Point defects in crystals that contain scandium, with change in volume per atom and distance to the site's neighbours

We calculated the change in volume per atom and distance to the site's neighbours of 12 point defects in crystals that contain scandium with PBEsol, using the unnamed plane-wave code. The table collects the results.

| crystal | crystal structure | defect | change in volume (%) | mean distance to neighbours (Å) |
|---|---|---|---|---|
| ScInN2 | R-3m | 14.3% Ti, +1.6% biaxial strain in the (0001) plane | -0.9 | 2.2026 |
| ScCuSi | P-62m | Ti-doped, cell of 27 atoms | -1.4 | 2.9334 |
| ScAl | CsCl type | Ni-doped, cell of 32 atoms | -1.9 | 2.6292 |
| LuSc2F9 | Cmmm | Bi-doped, cell of 24 atoms | 6.1 | 2.2277 |
| ScZrGa2Ge2 | Amm2 | Mn-doped, cell of 36 atoms | -1.1 | 2.8774 |
| Sc4GaPt3 | R-3m | Si-doped, cell of 32 atoms | -0.3 | 3.0026 |
| KMgScN2 | P-4m2 | Bi-doped, cell of 40 atoms | 6.1 | 2.3152 |
| YSc4N5 | I4/mmm | Zr-doped, cell of 50 atoms | -1.1 | 2.2235 |
| Sc2GaInO6 | R3 | Zn-doped, cell of 40 atoms | 0.6 | 2.0888 |
| Sc2Au2GeSn | P-4m2 | 25% Pb | 7.7 | 2.9857 |
| Sc2C | CdI2 type | Si-doped, cell of 27 atoms | 3.9 | 2.5249 |
| Sc4C3 | I-43d | Ge-doped, cell of 28 atoms | 5.1 | 2.4894 |

In this table the change in volume per atom and the distance to the site's neighbours show no clear relation. The change in volume per atom ranges from -1.9 % for Ni-doped ScAl up to 7.7 % for Sc2Au2GeSn with 25% Pb.